# Calculated shear modulus and maximum zone-centre phonon frequency without LO shift of crystals of space group Fmmm

The table below lists the shear modulus and maximum zone-centre phonon frequency without LO shift of 13 crystals of space group Fmmm, calculated with SevenNet-0 in SevenNet 0.13.0.

| crystal | shear modulus (GPa) | max. phonon at Γ, no LO shift (cm⁻¹) |
|---|---|---|
| Ti3NbMn4 | 59.57 | 271.28 |
| VW2Si6 | 72.48 | 371.60 |
| TaW6 | 31.98 | 159.39 |
| NbMo2 | 31.16 | 197.90 |
| W2MoSi6 | 62.43 | 351.85 |
| W5Mo2 | 26.19 | 163.32 |
| Rb2Cu3S4 | 7.46 | 293.78 |
| Rb2Co3S4 | 9.77 | 353.57 |
| NbW2Si6 | 62.45 | 339.70 |
| TiSiO4 | 19.23 | 1116.82 |
| Fe2Ru | 50.86 | 346.83 |
| TaW2Si6 | 64.44 | 343.71 |
| Ti3Mn4Mo | 59.68 | 291.88 |

With a maximum zone-centre phonon frequency without LO shift of 1116.82 cm⁻¹, TiSiO4 stands at the top of the set. TaW6 stands at the bottom, with 159.39 cm⁻¹. No clear relation between shear modulus and maximum zone-centre phonon frequency without LO shift is apparent in this table. In the sequence VW2Si6 371.60 cm⁻¹, NbW2Si6 339.70 cm⁻¹, TaW2Si6 343.71 cm⁻¹, only one element changes, descending one group of the periodic table, and the maximum zone-centre phonon frequency without LO shift rises at some steps and falls at others.